## Crystals of space group C2/m compared by volume per atom, formation energy and minimum direct gap

The following table brings together 9 crystals of space group C2/m, with volume per atom, formation energy and minimum direct gap for each, as calculated with PBE in the program SIESTA 5.4.2. These calculations say nothing about whether each crystal can be made in practice, and a few of them have so far existed only on paper.

| crystal | volume per atom (Å³) | formation energy (eV/atom) | minimum direct gap (eV) |
|---|---|---|---|
| Li5NbO5 | 9.977 | −2.3115 | 3.119 |
| Li5SbO5 | 10.276 | −1.8249 | 2.706 |
| ScAlO3 | 11.503 | −3.2927 | 4.310 |
| TiO2 | 12.226 | −3.2118 | 2.900 |
| Nb2O5 | 14.341 | −2.6948 | 2.679 |
| V2Cd2O7 | 14.711 | −2.0373 | 2.656 |
| LaTaPb2O6 | 15.977 | −2.3374 | 1.946 |
| Na6LiCuS4 | 23.136 | −1.0193 | 2.428 |
| Tl2BiSbTe4 | 36.110 | −0.2857 | 0.371 |

Broadly speaking, a larger minimum direct gap goes hand in hand with a lower formation energy in this table. The comparison between Li5SbO5 and LaTaPb2O6 breaks the pattern. The minimum direct gap is 2.706 eV for Li5SbO5 and 1.946 eV for LaTaPb2O6, but the formation energy of Li5SbO5, −1.8249 eV/atom, is higher than the −2.3374 eV/atom found for LaTaPb2O6. A second exception involves Li5NbO5 and Nb2O5: Li5NbO5 has the larger minimum direct gap, 3.119 eV against 2.679 eV, yet its formation energy is higher, at −2.3115 eV/atom compared with −2.6948 eV/atom for Nb2O5. At one end of the range stands Tl2BiSbTe4, whose formation energy of −0.2857 eV/atom is the highest here. At the other end is ScAlO3, with −3.2927 eV/atom.